**Density, effective electron mass and effective hole mass calculated for crystals that contain mercury**

The 16 crystals that contain mercury in the table below were treated with PBEsol in VASP, and their calculated density, effective electron mass and effective hole mass are listed.

```
crystal         structure  density (g/cm³)  electron mass (mₑ)  hole mass (mₑ)
ZnCd2HgTe4             Cm            6.368                0.03            0.08
AlIn3Hg2Te8            C2            6.265                0.07            0.14
MgZnHgTe3            C222            5.848                0.07            0.18
GaInHgSe4             I-4            6.273                0.08            0.18
ZnCdHgS3             P3m1            5.689                0.07            0.18
AgAu3Hg4Te4I4          Pm            8.066                0.21            0.25
Mg3Hg2Se5           I-4m2            5.292                0.09            0.27
Mg3Zn3CdHg5S12       P31m            5.310                0.11            0.29
MgZnCdHgS4             P3            4.803                0.13            0.36
MnAl4HgSe8          F-43m            5.338                0.07            0.46
MgZn3HgS5             R3m            4.585                0.15            0.46
Li4HgP2              R-3m            3.699                0.44            0.59
Hg2IBr               I4mm            7.853                0.23            0.61
Ag6HgCl8            Fm-3m            5.811                0.29            0.68
HgSiH2O4               Pm            7.122                0.31            1.29
Hg3PBrO4            P2_13            8.691                0.97            2.75
```

A larger effective hole mass is, on the whole, accompanied by a larger effective electron mass. This tendency is not without exceptions. MnAl4HgSe8 has a larger effective hole mass than AgAu3Hg4Te4I4 (0.46 mₑ against 0.25 mₑ), yet its effective electron mass is smaller (0.07 mₑ against 0.21 mₑ).